We have now calculated the estimated Vickers hardness, mean nearest-neighbour distance and longitudinal speed of sound for 11 crystals of space group Imm2 that contain phosphorus, using PET-OMAD-S in UPET, and the results are collected in the table.

| crystal | estimated Vickers hardness (GPa) | mean nearest-neighbour distance (Å) | longitudinal speed of sound (km/s) |
|---|---|---|---|
| B3PN2 | 32.3 | 1.64 | 12.873 |
| Al2BP3 | 8.6 | 2.11 | 8.309 |
| Ga2BAs2P | 8.2 | 2.18 | 5.630 |
| Al2BAsP2 | 8.1 | 2.13 | 7.308 |
| Al3AsPN | 7.2 | 2.18 | 7.096 |
| Ga3AsP2 | 6.4 | 2.37 | 5.310 |
| Al5AsP4 | 6.2 | 2.38 | 7.115 |
| Al3SbAsP | 4.9 | 2.46 | 5.524 |
| Al2In3Sb3P2 | 3.4 | 2.60 | 4.172 |
| In3SbAsP | 3.4 | 2.64 | 3.898 |
| In3Sb2P | 3.2 | 2.64 | 3.701 |

The longitudinal speed of sound is highest for B3PN2 and lowest for In3Sb2P, with values of 12.873 km/s and 3.701 km/s. Where the mean nearest-neighbour distance is larger, the longitudinal speed of sound is usually lower. A case that breaks the pattern is Al5AsP4 next to Ga2BAs2P. Its mean nearest-neighbour distance is larger, 2.38 Å compared with 2.18 Å, and still its longitudinal speed of sound is higher, 7.115 km/s compared with 5.630 km/s.